### Crystals of space group Pm that contain oxygen: band gap and volume per atom

Here we look at 10 crystals of space group Pm that contain oxygen. For each one, the table gives the band gap and volume per atom, calculated with PBEsol using VASP.

| crystal | band gap (eV) | volume per atom (Å³) |
|---|---|---|
| ZrSi3O8 | 4.0 | 14.0 |
| RbNaH2O2 | 2.6 | 15.7 |
| Ti2SnPb3O9 | 2.2 | 12.9 |
| Lu4S3O3 | 2.1 | 17.4 |
| Lu3AlO6 | 2.0 | 12.8 |
| Zn2CdGeO4 | 1.6 | 12.9 |
| Hf2WMoO10 | 1.0 | 12.7 |
| ZnCd3Sn2O8 | 0.5 | 12.3 |
| TaNb2AsO10 | 0.2 | 13.2 |
| Ti2WSiO8 | 0.0 | 9.9 |

Of all the crystals in the table, ZrSi3O8 has the largest band gap, at 4.0 eV, and Ti2WSiO8 has the smallest band gap, at 0.0 eV. As a rule, crystals with a larger volume per atom also have a larger band gap, though the rule does not hold in every case. One exception is given by TaNb2AsO10 and Lu3AlO6, with values of volume per atom of 13.2 Å³ and 12.8 Å³ and values of band gap of 0.2 eV and 2.0 eV. Here the crystal with the larger volume per atom, TaNb2AsO10, has the smaller band gap. Measured band gaps are usually larger than those calculated with PBEsol.